Computed Young's modulus and density of selected crystals that contain palladium

The table lists the Young's modulus and density of 9 crystals that contain palladium, calculated with PET-OMat-S in UPET. The mean atomic mass is taken from the formula, so it is not an output of the calculations.

| crystal | structure | mean atomic mass (u) | Young's modulus (GPa) | density (g/cm³) |
|---|---|---|---|---|
| NiPdPtRu | Pmmm | 115.3 | 234 | 13.75 |
| FePdPt | P3m1 | 119.1 | 187 | 13.65 |
| Fe4NiPdPt2B4 | Amm2 | 68.5 | 156 | 10.96 |
| MnFe2CoPd2 | P2/m | 73.1 | 152 | 8.98 |
| CoPdGe2 | Pmn2_1 | 77.7 | 138 | 8.64 |
| Ni2PdRuGe4 | Pm | 76.9 | 122 | 8.61 |
| Ni3Pd3Sn2 | Pm | 91.6 | 109 | 10.29 |
| LiMgPd2 | Heusler | 61.0 | 92 | 6.82 |
| MnPdBiSb | P3m1 | 123.0 | 67 | 9.23 |

Crystals with a higher Young's modulus mostly have a higher density as well. An exception is Ni2PdRuGe4, whose Young's modulus of 122 GPa is higher than that of MnPdBiSb (67 GPa), while its density, 8.61 g/cm³, is lower than that of MnPdBiSb, 9.23 g/cm³. The tendency also fails for MnFe2CoPd2 and Ni3Pd3Sn2. Although MnFe2CoPd2 has the higher Young's modulus, 152 GPa against 109 GPa for Ni3Pd3Sn2, its density of 8.98 g/cm³ is lower than that of Ni3Pd3Sn2, which is 10.29 g/cm³. On average, the Young's modulus is 192 GPa for the 3 crystals that contain platinum and 113 GPa for the rest.